## Mean nearest-neighbour distance, work function and density of states near the Fermi level for a set of films that contain carbon

The table lists the mean nearest-neighbour distance, work function and density of states near the Fermi level of 9 films that contain carbon, calculated with PBEsol in GPAW 26.7.0.

| crystal | crystal structure | film | mean nearest-neighbour distance (Å) | work function (eV) | DOS within 0.2 eV of the Fermi level (states/eV per atom) |
|---|---|---|---|---|---|
| CuRuBC(010) | Amm2 | 7.0 Å | 1.843 | 4.9 | 0.73 |
| Si3C(100) | Pmn2_1 | 8.4 Å | 1.860 | 4.9 | 0.17 |
| WMoC(001) | P2_1/c | 6.0 Å | 2.065 | 4.4 | 0.73 |
| HfTiC2(110) | P4/mmm | 8.9 Å | 2.175 | 4.2 | 0.18 |
| Ta2Nb3WC6(100) | C2/m | 9.4 Å | 2.144 | 4.2 | 0.39 |
| HfC(001) | rock salt | 7.0 Å | 2.263 | 3.9 | 0.17 |
| Ta2NbC3(100) | C2/m | 13.3 Å | 2.161 | 3.7 | 0.25 |
| Nb2CN(10-10) | P-3m1 | 10.4 Å | 2.153 | 3.6 | 0.39 |
| Y2C(10-11) | R-3m | 9.1 Å | 2.370 | 2.8 | 1.04 |

A larger mean nearest-neighbour distance generally goes with a smaller work function, although not in every case. HfTiC2(110) and Nb2CN(10-10) run against this tendency. HfTiC2(110) has the larger mean nearest-neighbour distance of the two (2.175 Å against 2.153 Å), yet its work function is larger (4.2 eV against 3.6 eV).